Crystals that contain copper: formation energy, density and volume per atom

For 20 crystals that contain copper, the table gives the formation energy, density and volume per atom as calculated with PBEsol in VASP 6.6.1. The mean atomic mass does not come from the calculations. It follows from the formula.

| crystal | formation energy (eV/atom) | density (g/cm³) | volume per atom (Å³) | mean atomic mass (u) |
|---|---|---|---|---|
| LiCuB2C2 (Imm2) | -0.081 | 3.993 | 8.05 | 19.35 |
| ZnCuH4S2O10 (P-1) | -1.292 | 3.338 | 9.87 | 19.84 |
| Li2CuAgF4 (P-3m1) | -1.896 | 5.412 | 10.02 | 32.66 |
| Sc2GaIn3Cu6O12 (P-31m) | -1.616 | 5.793 | 12.87 | 44.89 |
| Al4CuRu (C2/m) | -0.362 | 5.447 | 13.85 | 45.42 |
| Cu2O (Pn-3m) | -0.409 | 6.269 | 12.63 | 47.70 |
| Ga2InCuO4 (P-6m2) | -1.473 | 6.705 | 11.82 | 47.73 |
| MgHfCu2O4 (P-3m1) | -1.849 | 6.434 | 12.71 | 49.24 |
| CuInS2 (Ama2) | -0.478 | 4.846 | 20.77 | 60.62 |
| NiCu2Ag (I4/mmm) | 0.119 | 9.830 | 12.40 | 73.41 |
| Ba2CuHgO4 (P4/mmm) | -1.683 | 6.938 | 18.03 | 75.35 |
| Cu7Mo6 (R-3m) | 0.182 | 10.012 | 13.02 | 78.50 |
| InCuTeO (Pmm2) | -0.435 | 6.556 | 20.39 | 80.49 |
| Cu5Au3O4 (C2) | -0.228 | 9.437 | 14.26 | 81.05 |
| HfCu2HgSeS3 (Cm) | -0.599 | 6.626 | 21.34 | 85.17 |
| TaCu5RhMo (Cm) | 0.134 | 11.114 | 13.03 | 87.19 |
| LaCeCu4 (F-43m) | -0.028 | 8.698 | 16.97 | 88.87 |
| Cu2HgGeTe2S2 (Fmm2) | -0.163 | 6.332 | 23.59 | 89.95 |
| VCu3Te4 (P-43m) | -0.204 | 6.386 | 24.44 | 94.00 |
| Cu5AuSn2 (Amm2) | -0.028 | 10.580 | 14.76 | 94.02 |

TaCu5RhMo has the highest density in the table, 11.114 g/cm³, and ZnCuH4S2O10 has the lowest density, 3.338 g/cm³. Where the mean atomic mass is higher, the density tends to be higher too. Cu2HgGeTe2S2 and NiCu2Ag break the tendency. The mean atomic mass is higher for Cu2HgGeTe2S2 (89.95 u, against 73.41 u), while the density is lower for Cu2HgGeTe2S2 (6.332 g/cm³, against 9.830 g/cm³). Cu2HgGeTe2S2 has heavier atoms, yet it is the less dense of the two. The reason is that its atoms take up more room, 23.59 Å³ against 12.40 Å³ for NiCu2Ag. Density is the mean atomic mass divided by the volume per atom, so the extra volume outweighs the extra mass. VCu3Te4 and Cu5AuSn2 have nearly the same mean atomic mass, 94.00 u and 94.02 u, yet their density differs clearly: 6.386 g/cm³ against 10.580 g/cm³.